### Mean nearest-neighbour distance, band gap and formation energy of crystals of four elements

Each row is one of 10 crystals of four elements, with its mean nearest-neighbour distance, band gap and formation energy as calculated with r2SCAN in the unnamed plane-wave code.

| crystal | mean nearest-neighbour distance (Å) | band gap (eV) | formation energy (eV/atom) |
|---|---|---|---|
| HfMoSi2C4 (P3m1) | 1.9423 | 0.000 | -0.018 |
| ScAlBi2O6 (R3) | 2.0313 | 2.150 | -2.234 |
| Ba2NaTa3O10 (P4/mmm) | 2.1008 | 2.576 | -3.089 |
| BaHfSn2O7 (Imma) | 2.1008 | 2.877 | -2.514 |
| Cr2W3MoN6 (R3) | 2.1105 | 0.000 | -0.356 |
| AlGa2As2N (Pm) | 2.1607 | 0.000 | -0.386 |
| SrZr2PbO6 (I-42m) | 2.2020 | 3.881 | -3.142 |
| ZrHf2CN2 (C2) | 2.2666 | 0.000 | -1.704 |
| Mg2ZnCdTe4 (Pm) | 2.7315 | 2.026 | -0.798 |
| Ge3Pb3Te5S (Pmmm) | 3.0649 | 0.000 | -0.156 |

As a rough rule in this table, a larger band gap goes along with a lower formation energy, with some exceptions. One exception is BaHfSn2O7 against Ba2NaTa3O10: BaHfSn2O7 has the larger band gap (2.877 eV against 2.576 eV), yet its formation energy is higher, -2.514 eV/atom against -3.089 eV/atom.